# Comparing crystals of two elements by maximum atomic spin moment and Fermi velocity

For each of 7 crystals of two elements, the table gives the maximum atomic spin moment and Fermi velocity, computed with LDA using the GPAW code. Before any of these values were calculated, the structures were relaxed using r2SCAN.

| crystal | max. spin moment of an atom (μB) | mean Fermi velocity (×10⁵ m/s) |
|---|---|---|
| Mn3Ge (Cu3Au type) | 2.09 | 1.31 |
| FePd3 (Cu3Au type) | 3.13 | 2.72 |
| Fe3Pt (Cu3Au type) | 2.57 | 2.80 |
| CoCu (NiAs type) | 1.51 | 3.07 |
| FeNi3 (Cu3Au type) | 2.76 | 3.07 |
| CrTe (NiAs type) | 3.35 | 3.53 |
| CoRu3 (Pmm2) | 0.00 | 3.58 |

The Fermi velocity spans the range from 1.31 ×10⁵ m/s for Mn3Ge to 3.58 ×10⁵ m/s for CoRu3. As far as this table goes, the maximum atomic spin moment and the Fermi velocity seem to be unrelated.